### Overview of defect formation energy, maximum shift of a host atom and outward shift of the neighbours in point defects in crystals that contain nitrogen

For 9 point defects in crystals that contain nitrogen, the defect formation energy, maximum shift of a host atom and outward shift of the neighbours were calculated with PBEsol using the unnamed code, and the results are given below.

| crystal | crystal structure | defect | defect formation energy (eV) | max. shift of a host atom (Å) | mean outward shift of neighbours (Å) |
|---|---|---|---|---|---|
| Zr3SiGe2N8 | Imm2 | N vacancy (next to 1 Ge and 3 Zr), cell of 27 atoms | 2.421 | 0.62 | 0.0 |
| Sc2AlGaN4 | I-4 | Al vacancy, cell of 31 atoms | 9.505 | 0.51 | 0.5 |
| Si3Ge3N8 | Cc | Si vacancy (site 1 of 3), cell of 27 atoms | 11.812 | 0.26 | 0.2 |
| Ga2In2AsN3 | R3m | N vacancy (next to 1 Ga and 3 In), cell of 31 atoms | 1.750 | 0.11 | -0.1 |
| ZrSi3Ge2N8 | Cc | Si-on-Ge antisite (site 1 of 2), cell of 28 atoms | -2.145 | 0.10 | -0.1 |
| Hf2Ti2C3N | R-3m | N vacancy, cell of 31 atoms | 2.769 | 0.09 | 0.1 |
| NbMoN2 | P-6m2 | N vacancy, cell of 35 atoms | 2.095 | 0.08 | 0.0 |
| ZrHfN2 | P-6m2 | Zr vacancy, cell of 47 atoms | 4.385 | 0.07 | 0.1 |
| Ta2CN | Cmc2_1 | C-on-N antisite, cell of 32 atoms | 2.277 | 0.01 | 0.0 |

Crystals with a larger outward shift of the neighbours mostly have a higher defect formation energy as well, though not without exception. Compare the Al vacancy in Sc2AlGaN4 and the Si vacancy in Si3Ge3N8: the outward shift of the neighbours is 0.5 Å for the Al vacancy in Sc2AlGaN4 and 0.2 Å for the Si vacancy in Si3Ge3N8, yet the defect formation energy of the Al vacancy in Sc2AlGaN4, 9.505 eV, is lower than that of the Si vacancy in Si3Ge3N8, 11.812 eV.